**Calculated density and lattice parameter c for crystals of space group Cc**

With SevenNet-l3i5+D3(BJ) in SevenNet, the density and lattice parameter c were calculated for 7 crystals of space group Cc. The results are listed in the table.

| crystal | density (g/cm³) | c (Å) |
|---|---|---|
| WMoSe4 | 8.3 | 5.6958 |
| AlInAsP | 4.3 | 7.0630 |
| ZrSi2N4 | 4.5 | 5.7090 |
| CdPdO3 | 6.5 | 5.5361 |
| Al2GaP3 | 3.0 | 6.6672 |
| Si2CSO | 2.5 | 5.5458 |
| Al2GaSb3 | 4.7 | 7.5028 |

In this table, no clear relation is seen between density and lattice parameter c. At the top of the range in density stands WMoSe4, with 8.3 g/cm³. At the bottom stands Si2CSO, with 2.5 g/cm³.